### Computed work function and density of states near the Fermi level for films with (11-20) faces that contain nitrogen

For 9 films with (11-20) faces that contain nitrogen we calculated the work function and density of states near the Fermi level with PBE, using SIESTA. The results are collected in the table below. The structures used here were first relaxed with PBEsol. The tabulated values were then calculated on those fixed structures.

| crystal | crystal structure | film | work function (eV) | DOS within 0.2 eV of the Fermi level (states/eV per atom) |
|---|---|---|---|---|
| ZrHfCN(11-20) | R3m | 9.7 Å | 2.787 | 0.4 |
| ZrTiVN3(11-20) | P3m1 | 7.6 Å | 2.792 | 0.6 |
| Hf2CN(11-20) | R-3m | 8.0 Å | 2.902 | 0.3 |
| ZrNbCN(11-20) | P3m1 | 9.4 Å | 2.959 | 0.5 |
| TiNbN2(11-20) | P-6m2 | 4.4 Å | 3.393 | 0.6 |
| Ti4C3N(11-20) | R-3m | 7.6 Å | 3.568 | 0.3 |
| NbN(11-20) | WC type | 8.8 Å | 3.638 | 0.6 |
| NbMoN2(11-20) | P-6m2 | 5.9 Å | 3.703 | 0.5 |
| TaNbN2(11-20) | P-6m2 | 8.8 Å | 3.833 | 0.5 |

- In this table, density of states near the Fermi level and work function show no clear relation to each other.
- For the 3 crystals that contain zirconium, the mean work function comes to 2.846 eV. For all others it comes to 3.506 eV.
- The largest work function in the table belongs to TaNbN2(11-20), and the smallest work function belongs to ZrHfCN(11-20).